A survey of basal-plane product of resistivity and mean free path, Fermi velocity and basal-plane Drude plasma energy in crystals of space group P4/mmm

The table below lists the calculated basal-plane product of resistivity and mean free path, Fermi velocity and basal-plane Drude plasma energy of 6 crystals of space group P4/mmm. All values were obtained with r2SCAN in the unnamed plane-wave code. The atomic positions and cell shapes come from a prior relaxation at the PBEsol level.

```
crystal  basal-plane product of resistivity and mean free path (×10⁻¹⁶ Ω m²)  mean Fermi velocity (×10⁵ m/s)  basal-plane Drude plasma energy (eV)
In2CuRh                                                                13.20                           6.053                                  5.46
CuAu                                                                    7.53                          11.755                                  8.83
TiTaRu2                                                                11.32                           3.580                                  4.68
TiNbRu2                                                                 9.33                           3.729                                  5.21
Al2CuPt                                                                10.19                          10.713                                  7.28
TaNbRu2                                                                 8.15                           4.345                                  5.88
```

The spread in Fermi velocity is bounded by TiTaRu2, at 3.580 ×10⁵ m/s, and CuAu, at 11.755 ×10⁵ m/s. Crystals with a higher Fermi velocity tend, on the whole, to have a higher basal-plane Drude plasma energy as well. One departure from the rule concerns In2CuRh and TaNbRu2. Although In2CuRh has the higher Fermi velocity (6.053 ×10⁵ m/s, compared with 4.345 ×10⁵ m/s), its basal-plane Drude plasma energy of 5.46 eV is lower than the 5.88 eV of TaNbRu2. A mean Fermi velocity of 3.885 ×10⁵ m/s is found for the 3 entries that contain ruthenium, compared with 9.507 ×10⁵ m/s for the rest.